This table holds calculated elastic constant C11, Drude plasma energy, elastic constant C33 and Young's modulus for 9 crystals of space group P4/mmm that contain ruthenium. The method was PBEsol, and the program was the unnamed code.

| crystal | C11 (GPa) | Drude plasma energy (eV) | C33 (GPa) | Young's modulus (GPa) |
|---|---|---|---|---|
| IrRu | 739.9 | 10.038 | 616.6 | 605.71 |
| NbCo2Ru | 388.9 | 5.410 | 397.2 | 351.32 |
| Al2PtRu | 368.2 | 4.837 | 311.7 | 288.79 |
| Al2NiRu | 303.2 | 5.005 | 336.3 | 274.37 |
| NbRu3Si2 | 460.1 | 5.789 | 397.1 | 268.03 |
| Al3Ni2Ru | 270.9 | 5.237 | 323.8 | 255.45 |
| Ti3Ru2Mo | 363.6 | 5.570 | 368.4 | 234.20 |
| Al2CuRu | 267.6 | 5.609 | 254.8 | 232.60 |
| Nb2CuRu | 272.5 | 5.003 | 242.2 | 149.57 |

Where the elastic constant C11 is higher, the Young's modulus is mostly higher too. The tendency fails for NbRu3Si2 and Al2PtRu: elastic constant C11 460.1 GPa against 368.2 GPa, Young's modulus 268.03 GPa against 288.79 GPa. The crystal with the higher elastic constant C11, NbRu3Si2, has the lower Young's modulus. IrRu has the highest Young's modulus in the table, 605.71 GPa. The lowest belongs to Nb2CuRu, with 149.57 GPa.